## Density and maximum zone-centre phonon frequency without LO shift of crystals that contain fluorine

We ran PBEsol calculations in VASP for 13 crystals that contain fluorine. The table shows the resulting density and maximum zone-centre phonon frequency without LO shift.

```
crystal	structure	density (g/cm³)	max. phonon at Γ, no LO shift (cm⁻¹)
VF2	rutile	4.1	471.0
LiF	wurtzite	2.2	532.3
MgCd2F6	P-3m1	5.5	446.6
NbAlF8	Amm2	3.2	864.3
CsBrF6	R-3	3.8	551.3
SrF2	P-62m	4.8	387.5
MgF2	P6_222	1.6	633.7
CsMgF3	cubic perovskite	4.9	310.0
Na3TeF	Pm-3m	3.5	243.5
SrClF	P6_3/mmc	3.9	313.5
KAuF4	I4/mcm	5.0	587.5
KLuF4	R-3m	5.4	473.4
AgAsF4	Pmn2_1	5.6	548.9
```

Sorting by density does not bring any clear order into the maximum zone-centre phonon frequency without LO shift. The highest density in the table belongs to AgAsF4, at 5.6 g/cm³. The lowest belongs to MgF2, at 1.6 g/cm³.